Table of density, lattice parameter a and formation energy for crystals of space group Pmm2 that contain nitrogen

The density, lattice parameter a and formation energy of 9 crystals of space group Pmm2 that contain nitrogen were calculated with PBE in CP2K and are tabulated below.

```
crystal,density (g/cm³),a (Å),formation energy (eV/atom)
VMoN2,7.656,2.750,-0.771
NbMoN2,8.533,2.862,-0.741
TaMoN2,11.999,2.871,-0.787
Ta3NbN4,13.248,2.945,-1.272
TaNb3As2N2,9.186,3.135,-0.586
Sc2AlInN4,5.307,3.167,-1.063
YScGaInN4,6.270,3.264,-0.813
AlGaPN,3.780,3.509,-0.489
AlGa2InAs2N2,5.246,3.660,-0.153
```

In most cases the density is lower where the lattice parameter a is larger. Although the lattice parameter a of Ta3NbN4 is larger than that of VMoN2 (2.945 Å against 2.750 Å), its density is higher (13.248 g/cm³ against 7.656 g/cm³). Of the crystals listed, AlGa2InAs2N2 has the largest lattice parameter a (3.660 Å) and VMoN2 the smallest lattice parameter a (2.750 Å).